Calculated data: change in volume per atom and distance to the site's neighbours of 8 bismuth-doped crystals. Method: MACE-MPA-0. Program: MACE.

| crystal | crystal structure | defect | change in volume (%) | mean distance to neighbours (Å) |
|---|---|---|---|---|
| HfSiO4 | I4_1/amd | Bi-doped, cell of 36 atoms | 2.8 | 2.325 |
| Pd2Si | P-62m | Bi-doped, cell of 27 atoms | 4.3 | 2.692 |
| TiPtGe | half-Heusler | Bi-doped, cell of 24 atoms | 2.4 | 2.694 |
| GeSnO4 | Cmmm | Bi-doped, cell of 24 atoms | 6.6 | 2.187 |
| K2MnTe2 | Ibam | Bi-doped, cell of 30 atoms | 3.3 | 3.077 |
| Mg2Sn3O8 | P6_3mc | Bi-doped, cell of 26 atoms | 7.4 | 2.382 |
| HgTe | P3_221 | Bi-doped, cell of 24 atoms | -0.3 | 3.084 |
| CdPtF6 | R-3 | Bi-doped, cell of 32 atoms | 6.9 | 2.228 |

Change in volume per atom ranges from -0.3 % for Bi-doped HgTe to 7.4 % for Bi-doped Mg2Sn3O8. Change in volume per atom and distance to the site's neighbours tend to move in opposite directions. Where the change in volume per atom is larger, the distance to the site's neighbours is mostly smaller. Compare Bi-doped Pd2Si with Bi-doped HfSiO4. Bi-doped Pd2Si has the larger change in volume per atom (4.3 % against 2.8 %), but its distance to the site's neighbours is larger (2.692 Å against 2.325 Å). The mean change in volume per atom is 5.6 % over the 3 crystals that contain oxygen. Over the others it is 3.3 %.